This table covers 13 crystals of four elements. For each of them it gives the density and mean nearest-neighbour distance. The values come from PBEsol calculations run in the unnamed plane-wave code.

```
crystal              density (g/cm³)  mean nearest-neighbour distance (Å)
KY2CuS4 (Cmcm)                   3.9                               2.5524
Ni4Pd4Si5Ge3 (Pm)                7.7                               2.3436
Hf2Co4Si3Ge (Amm2)               9.4                               2.3404
Ti8Mo4CN3 (P-3m1)                6.6                               2.2617
Sc2Pb3O5F2 (I4/mmm)              7.8                               2.2113
Ga3AsPN (P3m1)                   5.1                               2.1789
CuHgPb2O4 (P4/mmm)               9.5                               2.1001
LiLaTi2O6 (P4/mmm)               4.9                               2.0691
Nb2Cr3Mo3N8 (Pm)                 8.1                               2.0591
HfTiPb2N4 (Pmc2_1)               8.7                               2.0508
HfTiPb2O6 (Amm2)                 9.2                               2.0364
NbAlCO (P3m1)                    4.9                               1.9494
Li12Sc4SO11 (Amm2)               2.4                               1.9468
```

No crystal in the table exceeds the mean nearest-neighbour distance of KY2CuS4, which is 2.5524 Å. None falls below that of Li12Sc4SO11, which is 1.9468 Å. The density and the mean nearest-neighbour distance show no clear relation in this table.